**Comparing minimum direct gaps across crystals that contain niobium**

To get a feel for how such data can be read, we start from a table of 6 crystals that contain niobium. Their minimum direct gaps were calculated with PBEsol in Quantum ESPRESSO 7.5. The geometry of each crystal was taken from a previous relaxation, which used PBE as its method. We should keep in mind that the mean atomic mass is fixed by the formula and is therefore not a calculated result.

```
crystal            mean atomic mass (u)  minimum direct gap (eV)
NbPb2BiO6 (Amm2)                   81.2                     1.92
NbBiO4 (P-4m2)                     61.0                     0.99
Ba2ScNbO6 (Amm2)                   50.9                     1.86
TaNbO5 (Pm)                        50.6                     2.38
YNbO4 (P-4m2)                      41.0                     2.05
LiNbO2 (P6_3/mmc)                  33.0                     1.62
```

If we compare the minimum direct gap with the mean atomic mass, no clear pattern appears in these data. Of all the crystals listed, TaNbO5 has the largest minimum direct gap (2.38 eV) and NbBiO4 the smallest (0.99 eV).